# Computed values of density and volume per atom for crystals of space group Cm that contain carbon

For this report, the density and volume per atom of 10 crystals of space group Cm that contain carbon were calculated with MACE-MPA-0 using MACE, and the results are collected in the following table.

| crystal | density (g/cm³) | volume per atom (Å³) |
|---|---|---|
| Hf3W3C5 | 14.20 | 12.19 |
| HfTaC2 | 13.52 | 11.77 |
| Ta3Nb2C5 | 11.18 | 11.72 |
| Si3Sn2C | 4.75 | 19.45 |
| Si4GeSn2C | 4.26 | 21.17 |
| Si5Ge2Sn2C | 4.19 | 21.22 |
| Si2GeC5 | 4.04 | 9.69 |
| Si8GeSn2C5 | 3.91 | 15.79 |
| Si11Sn3C2 | 3.62 | 19.74 |
| Si3C2 | 2.98 | 12.06 |

- In this table, the volume per atom and the density do not seem to be related in any clear way.
- Since density is simply the mean atomic mass divided by the volume per atom, it follows directly from these two quantities. For a mass in u and a volume in Å³, the conversion to g/cm³ requires a factor of 1.6605.
- Although the volume per atom of Hf3W3C5 (12.19 Å³) is almost equal to that of Si3C2 (12.06 Å³), the two crystals differ clearly in density, with 14.20 g/cm³ and 2.98 g/cm³.
- Of all the crystals in the table, Si5Ge2Sn2C has the largest volume per atom at 21.22 Å³, while Si2GeC5 has the smallest volume per atom at 9.69 Å³.

These calculations cannot tell whether every one of these crystals can be produced, and some of them are known only as hypothetical structures.